The following table contains calculated minimum direct gaps for 13 crystals that contain indium. The calculations were done with LDA in FLEUR MaX-R8.1. I took the geometries from a prior relaxation with PBEsol. The mean atomic mass follows from the formula alone and is not a result of the calculations.

| crystal | mean atomic mass (u) | minimum direct gap (eV) |
|---|---|---|
| Al5InP6 (P3m1) | 36 | 1.89 |
| AlGa2InO6 (P-3m1) | 38 | 2.20 |
| AlInO3 (R32) | 38 | 2.79 |
| ScInO3 (P6_3/mmc) | 42 | 2.28 |
| GaInCu2O4 (P-3m1) | 47 | 0.98 |
| Y2AlInN4 (P2/m) | 47 | 1.50 |
| AlIn2N3 (Immm) | 50 | 0.97 |
| AlIn3N4 (R-3m) | 53 | 0.94 |
| In2O3 (Ia-3) | 56 | 0.99 |
| Al2InAs3 (Imm2) | 66 | 0.89 |
| Cs2InAgCl6 (Fm-3m) | 70 | 0.65 |
| InP (zinc blende) | 73 | 0.43 |
| ZnIn2Te4 (I-4) | 115 | 0.77 |

Crystals with a larger minimum direct gap tend to have a lower mean atomic mass, although the trend is not without exceptions. For ScInO3 and Al5InP6, the trend is reversed: ScInO3 has the larger minimum direct gap of the two (2.28 eV and 1.89 eV), but the mean atomic mass of ScInO3 (42 u) is higher than that of Al5InP6 (36 u). I also find the tendency broken for In2O3 and AlIn2N3. Here In2O3 has a minimum direct gap of 0.99 eV and AlIn2N3 one of 0.97 eV, so the minimum direct gap of In2O3 is larger, but the mean atomic mass of In2O3 is higher, at 56 u against 50 u. Separating the 5 crystals that contain oxygen from the rest gives mean minimum direct gaps of 1.85 eV and 1.00 eV, respectively.